For 9 crystals of space group P6_3/m, the table reports the formation energy and band gap as calculated with PBEsol in VASP. PBEsol usually gives band gaps smaller than the measured values.

| crystal | formation energy (eV/atom) | band gap (eV) |
|---|---|---|
| RbMo3Te3 | -0.484 | 0.0 |
| Sr3InN3 | -0.551 | 0.3 |
| NaMo3Se3 | -0.644 | 0.0 |
| LaH3O3 | -2.029 | 3.7 |
| ScCl3 | -2.112 | 3.1 |
| LaBr3 | -2.206 | 3.2 |
| YCl3 | -2.350 | 4.0 |
| SiP2O7 | -2.439 | 6.0 |
| LaCl3 | -2.498 | 4.0 |

The band gap and the formation energy mostly run in opposite directions: a larger band gap usually comes with a lower formation energy. Against the trend, the formation energy of Sr3InN3 is higher than that of NaMo3Se3, -0.551 eV/atom against -0.644 eV/atom, although its band gap is larger, 0.3 eV against 0.0 eV.